We report the distance to the site's neighbours and density of states near the Fermi level of 15 point defects in crystals that contain platinum. All values were obtained from PBE calculations performed with CP2K.

\begin{tabular}{lrrrr}
\hline
crystal & crystal structure & defect & mean distance to neighbours (Å) & DOS within 0.4 eV of the Fermi level (states/eV per atom) \\
\hline
Pt2Rh & CdI2 type & 25\% Pd, +1.5\% biaxial strain in the (0001) plane & 2.7959 & 1.66 \\
Ni5Pt3Si4 & P3m1 & 25\% Bi & 3.0777 & 0.49 \\
Ti2PtIrSi4 & Pm & 12.5\% Hf, +1.5\% biaxial strain in the (100) plane & 2.8537 & 0.46 \\
NaLiPt4 & F-43m & Ag-doped, cell of 24 atoms & 3.1145 & 0.44 \\
PtBi2 & P31m & 16.7\% Pb & 2.8320 & 0.44 \\
CuAgPt & P3m1 & 25\% Au & 2.8191 & 0.42 \\
Pt2Si & Fmmm & Ni-doped, +1.2\% biaxial strain in the (110) plane, cell of 24 atoms & 2.6828 & 0.30 \\
Pt2SiGe & P2\_1/m & 25\% Zn & 2.7569 & 0.30 \\
PtSi & Pnma & 6.25\% Ge & 2.6919 & 0.26 \\
PtSe2 & – & 12.5\% P, sheet & 2.3627 & 0.26 \\
Ni3PtSi4 & P4mm & 8.33\% Co & 2.5166 & 0.25 \\
Pt2Ir2Si3Ge & Pm & 16.7\% As & 2.6583 & 0.22 \\
PtSb2 & Pa-3 & 6.25\% Bi & 2.8269 & 0.21 \\
Al3Pt2 & P-3m1 & Pd-doped, cell of 30 atoms & 2.7212 & 0.20 \\
PdPt3Si4 & Amm2 & 16.7\% Co & 2.4144 & 0.16 \\
\hline
\end{tabular}

The distance to the site's neighbours ranges from 2.3627 Å for PtSe2 with 12.5% P to 3.1145 Å for Ag-doped NaLiPt4. With some exceptions, the crystals with a larger distance to the site's neighbours also show a higher density of states near the Fermi level.

A counterexample is given by PtSb2 with 6.25% Bi and Ni-doped Pt2Si. With a distance to the site's neighbours of 2.8269 Å, PtSb2 with 6.25% Bi exceeds Ni-doped Pt2Si (2.6828 Å) in this respect, but its density of states near the Fermi level, 0.21 states/eV per atom, is lower than the 0.30 states/eV per atom found for Ni-doped Pt2Si. Similarly, Pd-doped Al3Pt2 and PtSe2 with 12.5% P depart from the trend: although the distance to the site's neighbours of Pd-doped Al3Pt2 is larger (2.7212 Å compared with 2.3627 Å), its density of states near the Fermi level is lower (0.20 states/eV per atom versus 0.26 states/eV per atom).